This table holds calculated values of formation energy and volume per atom for 11 crystals of three elements. The calculations used HSE06 and were run in the unnamed plane-wave code. Mean atomic masses are taken from the formulas and do not depend on the calculations.

```
crystal	formation energy (eV/atom)	mean atomic mass (u)	volume per atom (Å³)
MgSn2Bi2 (R-3m)	0.0040	136	29.9
Al8NiAg7 (Pm-3m)	-0.0190	64	16.0
W3MoN4 (P-6m2)	-0.0871	88	10.0
Mg3ZnSi2 (Pn-3m)	-0.0935	32	20.2
Ga3In2Sb5 (R3m)	-0.2173	105	31.4
Y3Mg2Al (P-3m1)	-0.2832	57	25.9
Al4RuOs (P2_1/c)	-0.6598	67	13.8
Sc2AlSi2 (Immm)	-0.7563	35	17.4
Si5SnN8 (Pm)	-0.8362	27	11.3
Sr2NF (Fd-3m)	-1.8815	52	18.9
ScVO4 (I4_1/amd)	-3.0206	27	11.7
```

The formation energy and the mean atomic mass tend to move together. Where the formation energy is higher, the mean atomic mass is mostly higher too. An exception appears between Al8NiAg7 (formation energy -0.0190 eV/atom, mean atomic mass 64 u) and Ga3In2Sb5 (formation energy -0.2173 eV/atom, mean atomic mass 105 u). The formation energy is higher for Al8NiAg7, but its mean atomic mass is lower. Another exception appears for Mg3ZnSi2 and Al4RuOs. The formation energy of Mg3ZnSi2 is higher (-0.0935 eV/atom against -0.6598 eV/atom), while its mean atomic mass of 32 u is lower than the 67 u of Al4RuOs. MgSn2Bi2 reaches the highest formation energy in the table (0.0040 eV/atom), while ScVO4 has the lowest (-3.0206 eV/atom).